Crystals that contain magnesium: cohesive energies

I calculated the cohesive energies of 11 crystals that contain magnesium with r2SCAN, using VASP 6.6.1, and collected the results in the following table. Before these calculations, all structures had been relaxed with HSE06. The mean atomic mass in the table was not a result of the calculations but followed directly from the formula of each crystal.

| crystal | structure | mean atomic mass (u) | cohesive energy (eV/atom) |
|---|---|---|---|
| MgCN2 | R-3m | 16 | 5.48 |
| MgZnC2N4 | P2/m | 21 | 5.11 |
| MgS | wurtzite | 28 | 4.00 |
| MgS | zinc blende | 28 | 3.99 |
| MgGeO3 | R-3 | 29 | 5.14 |
| SrMgO2 | P4/mmm | 36 | 4.87 |
| MgZnS2 | P3m1 | 38 | 3.57 |
| MgCdS2 | P3m1 | 50 | 3.40 |
| MgSe | zinc blende | 52 | 3.60 |
| MgSe | rock salt | 52 | 3.59 |
| MgCdSe2 | P-4m2 | 74 | 3.08 |

Of all the crystals in the table, MgCN2 had the highest cohesive energy (5.48 eV/atom), and MgCdSe2 had the lowest cohesive energy (3.08 eV/atom). When the crystals were compared, those with a higher mean atomic mass mostly had a lower cohesive energy. The trend was broken by SrMgO2 and MgS (zinc blende): although the mean atomic mass of SrMgO2 (36 u) was higher than that of MgS (zinc blende) (28 u), its cohesive energy (4.87 eV/atom) was higher than that of MgS (zinc blende) (3.99 eV/atom). The mean cohesive energy was 3.42 eV/atom for the 3 crystals that contain selenium and 4.45 eV/atom for the remaining ones.